Maximum zone-centre phonon frequency without LO shift and lattice parameter a of crystals with the cubic perovskite structure that contain oxygen

For 6 crystals with the cubic perovskite structure that contain oxygen, the table gives the maximum zone-centre phonon frequency without LO shift and lattice parameter a as calculated with PET-OMAD-S+D3(BJ) in UPET.

```
crystal  max. phonon at Γ, no LO shift (cm⁻¹)   a (Å)
SrTiO3                                  542.7  3.8631
PbTiO3                                  487.6  3.8936
CaTiO3                                  600.5  3.8149
BaTiO3                                  467.1  3.9468
SrHfO3                                  600.7  4.0742
SrZrO3                                  581.3  4.1034
```

For lattice parameter a, the values run between 3.8149 Å for CaTiO3 and 4.1034 Å for SrZrO3. Across the table, lattice parameter a and maximum zone-centre phonon frequency without LO shift vary without a clear pattern between them. Averaging the lattice parameter a gives 4.0136 Å over the 3 crystals that contain strontium and 3.8851 Å over the others.